**Computed formation energy, minimum optical phonon frequency and band gap of crystals of space group P2_1/m that contain sulfur**

Calculated here with PBEsol in VASP: formation energy, minimum optical phonon frequency and band gap of 6 crystals of space group P2_1/m that contain sulfur, one row per crystal. The column for mean atomic mass is fixed by each formula and was not calculated.

```
crystal,formation energy (eV/atom),min. optical phonon at Γ (cm⁻¹),mean atomic mass (u),band gap (eV)
BaSO3,-2.32,76.71,43.48,4.284
SrSO3,-2.31,96.18,33.54,4.333
HfTiS4,-1.41,53.69,59.10,0.480
HfSnS4,-0.89,33.75,70.91,0.174
BaSeS3,-0.85,13.39,62.50,0.836
Sb2TeSeS,-0.21,49.14,96.43,0.000
```

SrSO3 has the highest minimum optical phonon frequency of the set, 96.18 cm⁻¹, while the lowest minimum optical phonon frequency is that of BaSeS3, 13.39 cm⁻¹. Crystals with a higher minimum optical phonon frequency tend to have a lower mean atomic mass, though not in every case. Not every pair follows the tendency. The minimum optical phonon frequency of Sb2TeSeS is higher than that of BaSeS3 (49.14 cm⁻¹ versus 13.39 cm⁻¹), while its mean atomic mass of 96.43 u is higher than the 62.50 u of BaSeS3.